**Crystals of space group I-4 that contain nitrogen compared by lattice parameter c and elastic constant C13**

The table lists 8 crystals of space group I-4 that contain nitrogen with their lattice parameter c and elastic constant C13. We calculate all values with PET-OMat-S+D3(BJ) in UPET. Not every crystal here is known to be makeable. These calculations do not settle that, and some crystals exist only on paper.

```
crystal	c (Å)	C13 (GPa)
ZrSi5N8	6.626	180.31
YGa2InN4	9.363	121.16
YScGa2N4	9.323	127.60
YAlGa2N4	9.145	134.55
HfSi5N8	6.612	181.95
TiSi5N8	6.564	186.53
Si5CN8	6.135	177.69
Mg2SiSnN4	8.842	126.36
```

As a rule, a larger lattice parameter c comes with a lower elastic constant C13. The rule is a tendency, not a law. Si5CN8 has a lattice parameter c of 6.135 Å and an elastic constant C13 of 177.69 GPa. HfSi5N8 has a larger lattice parameter c, 6.612 Å. Its elastic constant C13, 181.95 GPa, is nonetheless higher. This pair goes against the trend. The mean lattice parameter c is 6.956 Å for the 5 crystals that contain silicon and 9.277 Å for all others.